### Calculated Young's modulus, density of states near the Fermi level and bulk modulus of crystals of space group P4/mmm

Here we list 10 crystals of space group P4/mmm together with their Young's modulus, density of states near the Fermi level and bulk modulus. The values are results of LDA calculations that we run in SIESTA. Unlike the other values, the mean atomic mass follows directly from the formula.

```
crystal   Young's modulus (GPa)  mean atomic mass (u)  DOS within 0.2 eV of the Fermi level (states/eV per atom)  bulk modulus (GPa)
RhW                         459                143.38                                                      0.462                 346
NiRu                        364                 79.88                                                      1.332                 314
CuIr                        218                127.88                                                      1.458                 274
Al2NiRh                     250                 53.89                                                      0.401                 209
Al2NiRu                     296                 53.43                                                      0.347                 209
Al2NiCu                     207                 44.05                                                      0.214                 174
TaNbSi2                     182                 82.51                                                      0.624                 172
Ba2TaPO6                    237                 58.26                                                      0.056                 156
HfTaGe2                     175                126.17                                                      0.486                 154
GaInSb2                      49                107.02                                                      0.547                  64
```

The table places RhW at one end of the Young's modulus range, with 459 GPa, and GaInSb2 at the other, with 49 GPa. In most cases, a higher Young's modulus goes together with a higher bulk modulus. The tendency does not hold for Ba2TaPO6 and Al2NiCu. With 237 GPa against 207 GPa, Ba2TaPO6 has the higher Young's modulus, yet its bulk modulus (156 GPa) is lower than that of Al2NiCu (174 GPa).